# The band gaps of crystals that contain oxygen, as calculated

Here are 17 crystals that contain oxygen with their band gaps, calculated with r2SCAN+rVV10 using VASP. For the geometries, I used structures relaxed with PBEsol. Keep in mind that the mean atomic mass comes from the formula, not from the calculations.

```
crystal     structure  mean atomic mass (u)  band gap (eV)
Sr2FeMoO6       Fm-3m                  42.3           0.00
TiV2WO8            Pm                  38.5           0.00
RuWMoO9          P4mm                  43.7           0.00
BiFeO3            R3m                  62.6           0.00
Hf2TiWO8         Pmmm                  59.7           0.00
MgZn2CdO4         R3m                  41.4           0.82
ScInAg2O4       P-3m1                  54.9           1.24
GeSnO4           Cmmm                  42.6           1.62
ZrTi2Pb3O9         Pm                  63.5           2.41
GeO2             Pbcn                  34.9           2.58
Zr2HfTiO8        Pmm2                  44.7           2.76
La2SeO6          C2/c                  50.3           3.79
ZrO2         fluorite                  41.1           3.90
Li2TaNbO6          R3                  38.4           3.93
YTaO4            P2/c                  55.6           4.49
SrWO4          I4_1/a                  55.9           4.73
ZrHfSiO6           P2                  43.8           5.04
```

As far as this table goes, knowing the mean atomic mass tells you little about the band gap.